## Calculated densities of states near the Fermi level for crystals of space group Cm that contain tellurium

The table covers 10 crystals of space group Cm that contain tellurium. Its columns give the densities of states near the Fermi level, computed with LDA in GPAW 26.7.0. The geometries come from an earlier relaxation with PBE+D3(BJ). One column is different: the mean atomic mass is taken from the formula, not from the calculations.

\begin{tabular}{lrr}
\hline
crystal & DOS within 0.2 eV of the Fermi level (states/eV per atom) & mean atomic mass (u) \\
\hline
AlInTeSe2 & 0.155 & 85.5 \\
Ga2TeSe & 0.019 & 86.5 \\
AlInTe3 & 0.298 & 104.9 \\
Ga2Sb2Te5Se & 0.359 & 110.0 \\
HfSnTeSe3 & 0.309 & 110.3 \\
Cd2SbPTe6 & 0.399 & 114.3 \\
TaNbTe2Se2 & 0.788 & 114.5 \\
ZrHf2Te3Se3 & 0.235 & 118.7 \\
ReMoTe4 & 0.443 & 132.1 \\
PdPt3Te4 & 0.515 & 150.3 \\
\hline
\end{tabular}

Compare the mean atomic mass with the density of states near the Fermi level. In most cases the crystal whose mean atomic mass is higher also has the higher density of states near the Fermi level. ZrHf2Te3Se3 and Ga2Sb2Te5Se break the pattern. With 118.7 u against 110.0 u, ZrHf2Te3Se3 has the higher mean atomic mass. Its density of states near the Fermi level of 0.235 states/eV per atom is lower than the 0.359 states/eV per atom of Ga2Sb2Te5Se. The highest density of states near the Fermi level belongs to TaNbTe2Se2, with 0.788 states/eV per atom. The lowest density of states near the Fermi level belongs to Ga2TeSe, with 0.019 states/eV per atom. A near match in mean atomic mass (114.3 u for Cd2SbPTe6, 114.5 u for TaNbTe2Se2) does not mean a near match in density of states near the Fermi level. Here it is 0.399 states/eV per atom against 0.788 states/eV per atom.